For this sheet I ran MACE-MPA-0 calculations in MACE 0.3.16 on 12 crystals of four elements. The table gives the resulting bulk modulus, Young's modulus and longitudinal speed of sound.

```
crystal       structure  bulk modulus (GPa)  Young's modulus (GPa)  longitudinal speed of sound (km/s)
BaFeCoAs2         I-4m2                87.5                     90                                4.43
GaIn3BiAs3         Amm2                41.8                     39                                3.28
Zr2Hf4P5C            Cm               137.8                    210                                5.36
CaMoSnO6           P312                94.7                    112                                5.72
Ca2TiPbO6        P4/mmm               146.3                    174                                6.66
Hf4ZnCdO10         Amm2               134.6                    131                                5.12
ReMo3Sb2S4           Pm                79.7                    125                                4.47
Cs3RbPb4Br12         Pm                11.4                     14                                1.99
NiCuAg4Sb2         Pmm2                84.7                     43                                3.38
SrTaRu2Si2         P4mm                71.7                     88                                3.98
Zr2Si3GeN8           Pm               112.9                    143                                6.60
BaZrAl4Si4         P2/m                70.5                     90                                5.73
```

I find the highest Young's modulus for Zr2Hf4P5C (210 GPa) and the lowest for Cs3RbPb4Br12 (14 GPa). In most cases, the crystal with the higher bulk modulus also has the higher Young's modulus. The tendency does not hold for NiCuAg4Sb2 and BaZrAl4Si4: although the bulk modulus of NiCuAg4Sb2 (84.7 GPa) is higher than that of BaZrAl4Si4 (70.5 GPa), the Young's modulus of NiCuAg4Sb2 (43 GPa) is lower than that of BaZrAl4Si4 (90 GPa). Of the crystals in the table, 3 contain zirconium. Their mean Young's modulus is 148 GPa, against 91 GPa for the remaining ones.